### Tabulated volume per atom, minimum optical phonon frequency, effective electron mass and band gap of crystals of four elements

Calculations with revPBE in SIESTA 5.4.2 provided the volume per atom, minimum optical phonon frequency, effective electron mass and band gap of 6 crystals of four elements, which are listed in the table below.

| crystal | structure | volume per atom (Å³) | min. optical phonon at Γ (cm⁻¹) | electron mass (mₑ) | band gap (eV) |
|---|---|---|---|---|---|
| Li2ScAlO4 | P-3m1 | 11.7 | -163.3 | 0.46 | 3.42 |
| ZrSnPb2O6 | P4/mmm | 14.8 | -106.2 | 0.33 | 1.82 |
| CdSnSeS | Pmm2 | 33.6 | 39.5 | 0.36 | 0.57 |
| CaCdSeS | Pmm2 | 31.7 | 48.9 | 0.24 | 1.83 |
| Ba2ZrSnO6 | P4/mmm | 15.3 | 83.0 | 0.28 | 1.44 |
| ScAlGa2N4 | P-42m | 12.4 | 179.9 | 0.26 | 2.41 |

Of all entries, Li2ScAlO4 shows the largest effective electron mass and CaCdSeS the smallest, with values of 0.46 mₑ and 0.24 mₑ. A crystal with a larger effective electron mass usually has a lower minimum optical phonon frequency, with some exceptions. One counterexample is CdSnSeS, whose effective electron mass of 0.36 mₑ is larger than that of ZrSnPb2O6 (0.33 mₑ). Its minimum optical phonon frequency of 39.5 cm⁻¹ is nevertheless higher than the -106.2 cm⁻¹ found for ZrSnPb2O6. Averaged over the 3 crystals that contain oxygen, the effective electron mass is 0.36 mₑ. For the remaining crystals the mean is 0.29 mₑ. Band gaps calculated with revPBE are usually smaller than measured ones. In the phonon table, negative frequencies denote imaginary modes. An imaginary mode shows that the structure is not stable in this form.